Calculated mean nearest-neighbour distance and band gap of single layers

The table below lists the mean nearest-neighbour distance and band gap of 7 single layers. All values were calculated with r2SCAN+SOC in VASP.

```
crystal   mean nearest-neighbour distance (Å)  band gap (eV)
SnTe2                                  2.9565            0.0
InSe                                   2.6508            1.9
SnS2                                   2.5720            2.0
ZrHfSe10                               2.5443            0.2
GaSe                                   2.4522            2.4
AlSe                                   2.4493            2.3
IrO2                                   2.0241            0.0
```

No clear relation between mean nearest-neighbour distance and band gap can be seen in this table. When the mean band gap is taken separately, 1.7 eV is obtained for the 4 crystals that contain selenium and 0.7 eV for the others.